## Calculated formation energy and mean nearest-neighbour distance of crystals that contain tungsten

Using PBE+D3(BJ) calculations run in VASP, the formation energy and mean nearest-neighbour distance were determined for 8 crystals that contain tungsten. The results are shown below.

| crystal | structure | formation energy (eV/atom) | mean nearest-neighbour distance (Å) |
|---|---|---|---|
| NbW3S8 | Imm2 | -0.997 | 2.41 |
| TiWSe3S | P3m1 | -0.837 | 2.50 |
| WMo3Te2S6 | Pm | -0.764 | 2.45 |
| ReW3Se4S4 | R3m | -0.616 | 2.45 |
| W4Se7S | P3m1 | -0.599 | 2.52 |
| HfW3Te2Se6 | P3m1 | -0.536 | 2.60 |
| WSnS4 | P-6m2 | -0.483 | 2.50 |
| WTeS | P-3m1 | -0.435 | 2.52 |

The formation energy and the mean nearest-neighbour distance broadly rise together. Where the formation energy is higher, the mean nearest-neighbour distance is usually larger too. A counterexample is provided by ReW3Se4S4, whose formation energy of -0.616 eV/atom is higher than the -0.837 eV/atom of TiWSe3S, while its mean nearest-neighbour distance of 2.45 Å is smaller than that of TiWSe3S, which is 2.50 Å.